A table of crystals that contain arsenic and their minimum direct gaps

We calculated the minimum direct gaps for 12 crystals that contain arsenic with mBJ in VASP 6.6.1, and the results are listed below. Before these calculations, the crystal structures had been relaxed with a different method, r2SCAN. Unlike the other columns, the mean atomic mass is not calculated from the crystal structure but from the formula alone.

| crystal | minimum direct gap (eV) | mean atomic mass (u) |
|---|---|---|
| Na6AsPO8 (P23) | 7.120 | 23.24 |
| Rb2KAsF6 (Fm-3m) | 5.820 | 39.89 |
| B3As2P (Imm2) | 2.431 | 35.54 |
| Al4As3P (I-42m) | 2.212 | 45.46 |
| Al3CuAs2S2 (P-4m2) | 1.765 | 44.81 |
| AlInAs2 (I-42d) | 1.651 | 72.91 |
| GaAs (zinc blende) | 1.541 | 72.32 |
| AlGa2SbAs2 (Imm2) | 1.264 | 73.01 |
| Ga3SbAsP (Cm) | 1.241 | 72.80 |
| Ga2InAs3 (Imm2) | 1.041 | 79.84 |
| GaInAs2 (Aem2) | 0.914 | 83.60 |
| Ga3Sb2As (Imm2) | 0.782 | 87.94 |

The minimum direct gap runs from 0.782 eV for Ga3Sb2As up to 7.120 eV for Na6AsPO8. As a general tendency, the minimum direct gap is smaller where the mean atomic mass is higher. Rb2KAsF6 and B3As2P go against this. With 39.89 u, Rb2KAsF6 has the higher mean atomic mass (for B3As2P it is 35.54 u), but the minimum direct gap of Rb2KAsF6, 5.820 eV, is larger than that of B3As2P, 2.431 eV. Averaged over the 6 crystals that contain gallium, the minimum direct gap is 1.131 eV. Over all the others, it is 3.500 eV.